# Results for crystals that contain vanadium: density of states near the Fermi level and Fermi velocity

The table lists the density of states near the Fermi level and Fermi velocity of 15 crystals that contain vanadium, calculated with LDA (VWN) in FLEUR. Before the properties were calculated, each structure had been relaxed at the PBEsol level. Unlike the other columns, the mean atomic mass was derived from the chemical formula rather than from the calculations.

| crystal | DOS within 0.2 eV of the Fermi level (states/eV per atom) | mean atomic mass (u) | mean Fermi velocity (×10⁵ m/s) |
|---|---|---|---|
| VNiSi (half-Heusler) | 1.389 | 45.9 | 1.4 |
| V2MnSi (Heusler) | 1.379 | 46.2 | 2.3 |
| V2FeSi (Heusler) | 1.284 | 46.5 | 2.4 |
| Ti2VPt (Heusler) | 1.114 | 85.4 | 2.3 |
| VAgTe2 (R-3m) | 0.949 | 103.5 | 1.7 |
| VRh2Sn (I4/mmm) | 0.873 | 93.9 | 2.1 |
| V2B (CdI2 type) | 0.767 | 37.6 | 3.1 |
| Nb2VRe (P2/m) | 0.739 | 105.7 | 5.2 |
| VS (NiAs type) | 0.717 | 41.5 | 3.8 |
| VPt2 (Immm) | 0.684 | 147.0 | 4.7 |
| HfVCN (P4/mmm) | 0.610 | 63.9 | 4.5 |
| V2C (CdI2 type) | 0.561 | 38.0 | 2.2 |
| VZn3 (Cu3Au type) | 0.473 | 61.8 | 3.7 |
| NbVCN (R3m) | 0.427 | 42.5 | 4.6 |
| VSiGe (I4mm) | 0.419 | 50.6 | 4.8 |

With 5.2 ×10⁵ m/s, Nb2VRe showed the highest Fermi velocity of all entries. At the other end, the Fermi velocity of VNiSi was 1.4 ×10⁵ m/s. On the whole, the density of states near the Fermi level and the Fermi velocity moved in opposite directions: crystals whose density of states near the Fermi level was higher mostly had a lower Fermi velocity. An exception was Nb2VRe, whose density of states near the Fermi level of 0.739 states/eV per atom exceeded the 0.473 states/eV per atom of VZn3, while its Fermi velocity of 5.2 ×10⁵ m/s was higher than the 3.7 ×10⁵ m/s of VZn3.